Table of computed phonon-limited resistivity at 300 K, volume per atom, density and electron mean free path at 300 K for crystals that contain gold

This table collects the calculated phonon-limited resistivity at 300 K, volume per atom, density and electron mean free path at 300 K of 15 crystals that contain gold. The unnamed code serves for all calculations, which use r2SCAN.

| crystal | structure | resistivity from phonons at 300 K (μΩ cm) | volume per atom (Å³) | density (g/cm³) | electron mean free path at 300 K (nm) |
|---|---|---|---|---|---|
| BaAu2 | P6/mmm | 18.60 | 28.4 | 10.354 | 13.8 |
| InAu2Sb | P-6m2 | 16.18 | 22.9 | 11.441 | 8.7 |
| Y3Zn2Au | P4/mmm | 45.20 | 22.7 | 7.234 | 3.5 |
| LuAu2 | I4/mmm | 8.28 | 19.8 | 15.905 | 19.8 |
| InNiAuSn | P3m1 | 8.87 | 19.5 | 10.391 | 11.4 |
| InAgAu2 | P3m1 | 14.94 | 18.9 | 13.539 | 9.5 |
| InAg2Au | P-6m2 | 8.17 | 18.9 | 11.610 | 14.9 |
| InAg2Au | P3m1 | 8.20 | 18.8 | 11.674 | 16.7 |
| In3Ni2Au | Cmmm | 12.46 | 18.7 | 9.750 | 10.8 |
| InAu2Pd | I-4m2 | 10.01 | 17.5 | 14.617 | 10.1 |
| Ag2Au | Cmcm | 3.20 | 17.4 | 13.127 | 32.4 |
| TiAu | P4/nmm | 16.12 | 16.8 | 12.080 | 8.9 |
| Ni3AuSn2 | P6/mmm | 9.62 | 16.6 | 10.164 | 17.0 |
| Cu4AuSn | F-43m | 12.91 | 14.1 | 11.168 | 7.7 |
| Cu3Au | P6_3/mmc | 3.69 | 13.0 | 12.360 | 25.0 |

A higher phonon-limited resistivity at 300 K mostly goes with a shorter electron mean free path at 300 K in this set. The trend does not hold for BaAu2 and Cu4AuSn. Although the phonon-limited resistivity at 300 K of BaAu2 is higher (18.60 μΩ cm against 12.91 μΩ cm), its electron mean free path at 300 K is longer (13.8 nm against 7.7 nm).